## Poisson's ratio, transverse speed of sound and bulk modulus of crystals of space group Pm that contain lead: calculated values

This table holds calculated Poisson's ratio, transverse speed of sound and bulk modulus for 8 crystals of space group Pm that contain lead. The calculations used PET-MAD-S 1.6 and were run in UPET 0.3.1.

\begin{tabular}{lrrr}
\hline
crystal & Poisson's ratio & transverse speed of sound (km/s) & bulk modulus (GPa) \\
\hline
In3Ag3PbSb & 0.39 & 1.2 & 54.8 \\
Ge2SnPb & 0.30 & 1.8 & 46.8 \\
Cd3Sn2PbS6 & 0.29 & 2.0 & 48.6 \\
Si2Ge4SnPb & 0.27 & 2.4 & 57.5 \\
Si8Ge6Sn3Pb3 & 0.27 & 2.5 & 58.9 \\
Si4Ge3Sn2Pb & 0.27 & 2.5 & 59.6 \\
Si6Ge4SnPbC4 & 0.27 & 3.3 & 101.7 \\
SiGe18Pb & 0.26 & 2.5 & 58.6 \\
\hline
\end{tabular}

Of the crystals in the table, Si6Ge4SnPbC4 has the highest transverse speed of sound, at 3.3 km/s, and In3Ag3PbSb has the lowest transverse speed of sound, at 1.2 km/s. Where the transverse speed of sound is higher, the bulk modulus is mostly higher too. Against this trend, Ge2SnPb has a bulk modulus of 46.8 GPa, which is lower than the 54.8 GPa of In3Ag3PbSb, although its transverse speed of sound of 1.8 km/s is higher than the 1.2 km/s of In3Ag3PbSb.